## Results for crystals of space group Pmm2: minimum optical phonon frequency, density and mean nearest-neighbour distance

We calculate the minimum optical phonon frequency, density and mean nearest-neighbour distance of 10 crystals of space group Pmm2 with r2SCAN, using VASP, and collect the results in the table below. We compute the mean atomic mass from the formula rather than from the simulations.

| crystal | min. optical phonon at Γ (cm⁻¹) | mean atomic mass (u) | density (g/cm³) | mean nearest-neighbour distance (Å) |
|---|---|---|---|---|
| Al3BN4 | 208 | 18 | 3.32 | 1.74 |
| Si7Ge | 112 | 34 | 2.74 | 2.36 |
| ScCuSeO | 69 | 51 | 5.25 | 2.14 |
| Si3Ge5 | 87 | 56 | 4.29 | 2.40 |
| Al4Sb2AsP | 67 | 57 | 3.74 | 2.49 |
| TaNb3P4 | 87 | 73 | 7.62 | 2.54 |
| GaIn3Sb2AsP | 45 | 95 | 5.37 | 2.59 |
| PbSnS2 | −115 | 98 | 6.21 | 2.83 |
| TaCd2SbAs4 | 30 | 103 | 6.06 | 2.56 |
| CdHgTeSe | 19 | 130 | 6.68 | 2.72 |

Among the crystals, Al3BN4 reaches the highest minimum optical phonon frequency with 208 cm⁻¹, while PbSnS2 shows the lowest minimum optical phonon frequency with −115 cm⁻¹. The minimum optical phonon frequency and the mean atomic mass tend to run in opposite directions: where the minimum optical phonon frequency is higher, the mean atomic mass is usually lower. A case that does not fit is the comparison of TaNb3P4 (minimum optical phonon frequency 87 cm⁻¹, mean atomic mass 73 u) with ScCuSeO (minimum optical phonon frequency 69 cm⁻¹, mean atomic mass 51 u), where the higher minimum optical phonon frequency is accompanied by a higher mean atomic mass. In this table, a negative frequency stands for an imaginary one. An imaginary frequency shows that the structure is not stable in this form.